Table of densities of states near the Fermi level for crystals that contain platinum

The following table holds calculated values of the densities of states near the Fermi level for 8 crystals that contain platinum. The calculations were done with rSCAN in VASP 6.6.1. All structures used here had first been relaxed with PBEsol. The mean atomic mass is not a result of the calculations but follows directly from the formula.

<table>
<tr><th>crystal</th><th>structure</th><th>mean atomic mass (u)</th><th>DOS within 0.2 eV of the Fermi level (states/eV per atom)</th></tr>
<tr><td>PtIr3Ge4</td><td>Pm</td><td>133</td><td>0.3</td></tr>
<tr><td>Cd3Pt3Sn2</td><td>Pmm2</td><td>145</td><td>0.3</td></tr>
<tr><td>FeCoPt</td><td>C2/m</td><td>103</td><td>0.8</td></tr>
<tr><td>GdInPt4</td><td>F-43m</td><td>175</td><td>0.5</td></tr>
<tr><td>Zn3Pt3As2</td><td>Pmm2</td><td>116</td><td>0.4</td></tr>
<tr><td>ZrTi2PtSi4</td><td>Pm</td><td>62</td><td>0.5</td></tr>
<tr><td>LuZrPt4</td><td>F-43m</td><td>174</td><td>0.6</td></tr>
<tr><td>YPt5</td><td>P6/mmm</td><td>177</td><td>0.7</td></tr>
</table>

Within this table, the density of states near the Fermi level gives no clear indication of the mean atomic mass.